### A comparison of formation energy and volume per atom among crystals that contain nickel

The table below lists the formation energy and volume per atom of 10 crystals that contain nickel, calculated with PBE in VASP 6.6.1. The mean atomic mass depends only on the formula, so it is not a result of the calculations.

\begin{tabular}{lrrrr}
\hline
crystal & structure & formation energy (eV/atom) & volume per atom (Å³) & mean atomic mass (u) \\
\hline
PrNi4Bi12 & Im-3 & -0.106 & 27.16 & 170 \\
Tb6Cd4Ni12Pd & Im-3m & -0.372 & 17.12 & 96 \\
Zn2NiPt & Pmmm & -0.396 & 13.43 & 96 \\
SmNi9W3 & Imm2 & -0.123 & 13.31 & 95 \\
Ho2Tm2HfNi15 & P4/mmm & -0.342 & 13.65 & 86 \\
Tm2Ni12As7 & P-6 & -0.522 & 13.70 & 75 \\
NiRuSiGe & P2\_1/m & -0.401 & 13.77 & 65 \\
NiCu2 & C2/m & 0.023 & 11.55 & 62 \\
MnFe2Co4Ni5 & Pmm2 & -0.042 & 11.16 & 58 \\
Al4CoNi2Rh & Pmmm & -0.730 & 12.39 & 48 \\
\hline
\end{tabular}

PrNi4Bi12 has the largest volume per atom in the set, at 27.16 Å³, while the smallest volume per atom belongs to MnFe2Co4Ni5, at 11.16 Å³. In this set, a higher mean atomic mass generally comes with a larger volume per atom, although the relation is not strict. Compare Zn2NiPt and NiRuSiGe. The mean atomic mass of Zn2NiPt (96 u) is higher than that of NiRuSiGe (65 u), but the volume per atom of Zn2NiPt (13.43 Å³) is smaller than that of NiRuSiGe (13.77 Å³).

A calculation of this type does not establish that a crystal can be made, and several of the crystals here exist only on paper.